### Crystals of space group R3: band gap, net spin moment per atom, volume per atom and degree of spin polarisation near the Fermi level

Values of band gap, net spin moment per atom, volume per atom and degree of spin polarisation near the Fermi level are given for 6 crystals of space group R3. All were calculated with PBE in VASP 6.6.1. PBE usually gives volumes slightly larger than measured, and therefore densities slightly too low.

```
crystal    band gap (eV)  net moment per atom (μB)  volume per atom (Å³)  degree of spin polarisation (%)
TaMnMoP3             0.0                      0.13                14.332                                6
TaV2MoO6             0.0                      0.31                10.617                               75
FeNi2SbO6            0.0                      0.50                10.423                               99
Sc2FeNiO6            0.0                      0.20                10.744                               94
Fe4Co3               0.0                      2.15                11.444                               60
MnSnS3               0.0                      0.60                21.102                               72
```

The table shows a tendency for the volume per atom to be smaller in crystals whose degree of spin polarisation near the Fermi level is higher. The tendency does not hold in every case. Compare Sc2FeNiO6 and TaV2MoO6: the former has the higher degree of spin polarisation near the Fermi level (94 % against 75 %), but its volume per atom is larger (10.744 Å³ against 10.617 Å³). Among the 3 crystals that contain oxygen, the volume per atom averages 10.595 Å³. The other crystals average 15.626 Å³. Of all entries, MnSnS3 has the largest volume per atom, 21.102 Å³, and FeNi2SbO6 the smallest volume per atom, 10.423 Å³.